For 9 crystals of space group Amm2 that contain aluminium, we calculated the density and mean nearest-neighbour distance with PBE, using the unnamed code. The results are collected in the table below. The mean atomic mass needs no calculation, since it follows from the chemical formula alone.

| crystal | density (g/cm³) | mean nearest-neighbour distance (Å) | mean atomic mass (u) |
|---|---|---|---|
| Al3B3PN5 | 2.67 | 1.6261 | 17.9 |
| Al3B3AsN5 | 3.01 | 1.6411 | 21.5 |
| Al3B3SbN5 | 3.04 | 1.6573 | 25.4 |
| Sc6AlGa3N10 | 4.96 | 2.1583 | 32.3 |
| TiNbAl4 | 4.28 | 2.7234 | 41.5 |
| TiTaAl4 | 5.80 | 2.7288 | 56.1 |
| Al2Sb2AsP3 | 3.78 | 2.4621 | 58.2 |
| AlIn3P4 | 4.12 | 2.4800 | 61.9 |
| AlGaW2B2 | 11.44 | 2.1755 | 81.0 |

In general, the mean atomic mass is higher where the mean nearest-neighbour distance is larger, with some exceptions. Compared with AlGaW2B2, TiNbAl4 has a larger mean nearest-neighbour distance (2.7234 Å versus 2.1755 Å) but a mean atomic mass that is lower (41.5 u versus 81.0 u), contrary to the general tendency. Among these crystals, TiTaAl4 has the largest mean nearest-neighbour distance, 2.7288 Å, and Al3B3PN5 the smallest, 1.6261 Å.

Whether each of these crystals can actually be made is not shown by such calculations. Some of them are known only on paper.